## Crystals that contain silver compared by densities of states near the Fermi level

For 16 crystals that contain silver, the densities of states near the Fermi level listed here come from calculations with HSE06, carried out in the unnamed code. These calculations started from structures already relaxed with r2SCAN. The mean atomic mass listed in the table is not a result of the calculations. It follows directly from the chemical formula.

| crystal | mean atomic mass (u) | DOS within 0.2 eV of the Fermi level (states/eV per atom) |
|---|---|---|
| Al3Ag (Pmmm) | 47.20 | 0.29 |
| Al3Cu3Ag (R3m) | 54.21 | 0.22 |
| Cu2Ag3 (P4/nmm) | 90.14 | 0.25 |
| Ag4TeSe5 (I4/m) | 95.39 | 0.45 |
| CuAg3 (Cu3Au type) | 96.79 | 0.21 |
| AlAg8 (I4/mmm) | 98.88 | 0.23 |
| In4NiAg (P4/mmm) | 104.31 | 0.30 |
| AgPd2Sn (P4/mmm) | 109.86 | 0.34 |
| Zr4AgAu (P4/mmm) | 111.62 | 0.36 |
| In2Ag (I4/mcm) | 112.50 | 0.36 |
| Cu3AgPt2 (P3m1) | 114.78 | 0.27 |
| AgInTe2 (R3m) | 119.47 | 0.06 |
| AgPtMo2 (Pmm2) | 123.71 | 0.44 |
| Ag3Pt (P6_3/mmc) | 129.67 | 0.25 |
| Ag3Au2 (R-3m) | 143.51 | 0.23 |
| Ag2Au7 (P-31m) | 177.17 | 0.22 |

AgInTe2 has the lowest density of states near the Fermi level in the table (0.06 states/eV per atom), and Ag4TeSe5 the highest (0.45 states/eV per atom). Knowing the density of states near the Fermi level of a crystal here says little about its mean atomic mass, as the two do not follow each other in any clear way.